The table gives calculated maximum atomic spin moment and gap between filled and empty levels for 6 point defects in crystals that contain titanium. The calculations were done in SIESTA 5.4.2 at the optB88-vdW level. Before these calculations, the crystal structures had been relaxed with PBE.

```
crystal    crystal structure                                      defect  max. spin moment of an atom (μB)  gap between filled and empty levels (eV)
Li2TiCoO4               C2/m                                      25% Ni                             2.289                                      0.15
Ti3NiO6                   R3                                     16.7% N                             0.955                                      0.00
Zr2HfTiO8              I-42m                  Nb-doped, cell of 24 atoms                             0.563                                      0.00
ZrTi3O8                 C222  Ti vacancy (site 1 of 2), cell of 35 atoms                             0.627                                      0.45
TiO2                    Pnma                Ti vacancy, cell of 23 atoms                             0.796                                      0.40
PbTiO3                  P4mm                   N-doped, cell of 30 atoms                             0.574                                      0.31
```

Knowing the maximum atomic spin moment of a crystal in this table does not tell us much about its gap between filled and empty levels. The maximum atomic spin moment is almost the same for Nb-doped Zr2HfTiO8 (0.563 μB) and N-doped PbTiO3 (0.574 μB), while the gap between filled and empty levels differs clearly: 0.00 eV against 0.31 eV.